Calculations with r2SCAN+D3(BJ)-ATM in the unnamed code provided the electron affinity and minimum direct gap for the 8 films that contain arsenic in the following table. The crystal structures were relaxed with PBE before these calculations.

```
crystal            crystal structure                     film  electron affinity (eV)  minimum direct gap (eV)
In3SbAs2(110)                      –  13 Å, Sb at the surface                   4.202                      0.5
Al2Ga3AsP4(11-20)                R3m                    5.9 Å                   4.967                      0.8
In3As2P(110)                       –   13 Å, P at the surface                   4.445                      0.8
InAs(110)                          –  13 Å, As at the surface                   4.332                      0.8
AlInAs2(11-20)                   R3m                    6.3 Å                   4.675                      0.8
Ga3As2P(100)                    Imm2                    8.0 Å                   3.942                      1.6
Al5GaAs6(10-10)                 P31m                   12.1 Å                   3.939                      2.0
Ga5As4P(11-20)                   R3m                    4.0 Å                   3.652                      2.1
```

Among these crystals, the largest minimum direct gap belongs to Ga5As4P(11-20), at 2.1 eV, and the smallest to In3SbAs2(110), at 0.5 eV. In general, a larger minimum direct gap goes with a smaller electron affinity in this table, though not in every case. This does not hold for Al2Ga3AsP4(11-20) and In3SbAs2(110). The minimum direct gap of Al2Ga3AsP4(11-20) is larger (0.8 eV against 0.5 eV), while its electron affinity is larger (4.967 eV against 4.202 eV). Averaged over the 4 crystals that contain indium, the minimum direct gap is 0.7 eV, compared with 1.6 eV for the rest.